# Young's modulus and elastic constant C11 of crystals that contain tantalum

The Young's modulus and elastic constant C11 of 10 crystals that contain tantalum were calculated with MACE-MPA-0, using MACE 0.3.16, and are given in the table.

```
crystal     structure  Young's modulus (GPa)  C11 (GPa)
TiTaNbC3         P3m1                    504        575
TiTa2Co8Mo       P3m1                    195        313
TaVBe2C2        P-6m2                    522        661
TaAs2          I4/mmm                    241        333
TaNb2MoC3         R3m                    249        485
TaAl5CuW       P4/mmm                    193        203
HfTaNb4N6        P3m1                    432        626
LuTaN2       P6_3/mmc                    495        586
TaV2CN2          P3m1                    222        459
TiTaC2         P4/mmm                    547        606
```

Crystals with a higher Young's modulus mostly have a higher elastic constant C11, with some exceptions. Compare TiTaNbC3 and HfTaNb4N6. TiTaNbC3 has a higher Young's modulus (504 GPa vs 432 GPa), but its elastic constant C11 is lower: 575 GPa vs 626 GPa. Young's modulus spans from 193 GPa for TaAl5CuW to 547 GPa for TiTaC2.